For 7 films with (0001) faces that contain oxygen I give here the mean nearest-neighbour distance and band gap. The values come from my own calculations with PBEsol, run in VASP.

| crystal | crystal structure | film | mean nearest-neighbour distance (Å) | band gap (eV) |
|---|---|---|---|---|
| Se2C5O8(0001) | – | 8 Å, Se at the surface | 1.43 | 1.48 |
| Sc2O3(0001) | P-3m1 | 22.2 Å | 2.10 | 3.57 |
| Nd2O3(0001) | P-3m1 | 6.0 Å | 2.33 | 0.00 |
| AlCoO3(0001) | R-3 | 12.9 Å | 1.83 | 0.77 |
| TiOF(0001) | R-3m | 11.5 Å | 2.09 | 0.00 |
| CO2(0001) | – | 8 Å, O at the surface | 1.33 | 5.29 |
| La2O3(0001) | P-3m1 | 18.1 Å | 2.41 | 3.90 |

In this table the band gap and the mean nearest-neighbour distance show no clear relation.